**Crystals that contain magnesium, calculated effective hole masses**

We calculated the effective hole masses of 15 crystals that contain magnesium with LDA, using CP2K 2026.2. The results are collected in the table. The mean atomic mass in the table was taken from the formula, not calculated.

\begin{tabular}{lrrr}
\hline
crystal & structure & mean atomic mass (u) & hole mass (mₑ) \\
\hline
MgPb2Se3 & P-3m1 & 112.60 & 0.152 \\
MgCdHgS3 & P3m1 & 72.25 & 0.209 \\
MgCd3HgS5 & R3m & 72.24 & 0.225 \\
NaMgAs & P4/nmm & 40.74 & 0.240 \\
MgSiAs2 & Pna2\_1 & 50.56 & 0.279 \\
MgTe2 & Pa-3 & 93.17 & 0.450 \\
Mg3Pb5Te6Se2 & Cm & 127.03 & 0.507 \\
Mg5ZnSeS5 & P2 & 35.51 & 0.524 \\
MgCdO2 & P4/nmm & 42.18 & 0.699 \\
Mg7SeS6 & Imm2 & 31.53 & 0.731 \\
MgMnTeSe & Pmm2 & 71.45 & 0.771 \\
Mg4ZnO5 & I4/mmm & 24.26 & 0.798 \\
Mg2TiSnO6 & R3 & 31.12 & 1.567 \\
MgSnO2 & P4mm & 43.75 & 1.728 \\
MgP2O6 & C2/m & 20.25 & 2.061 \\
\hline
\end{tabular}

On the whole, the mean atomic mass tended to be lower where the effective hole mass was larger. Comparing Mg3Pb5Te6Se2 with MgCd3HgS5 gave an exception. Mg3Pb5Te6Se2 had a larger effective hole mass, 0.507 mₑ against 0.225 mₑ, and still a mean atomic mass that was higher, 127.03 u against 72.24 u. Averaged over the 5 crystals that contain oxygen, the effective hole mass was 1.371 mₑ. For the remaining crystals the mean was 0.409 mₑ.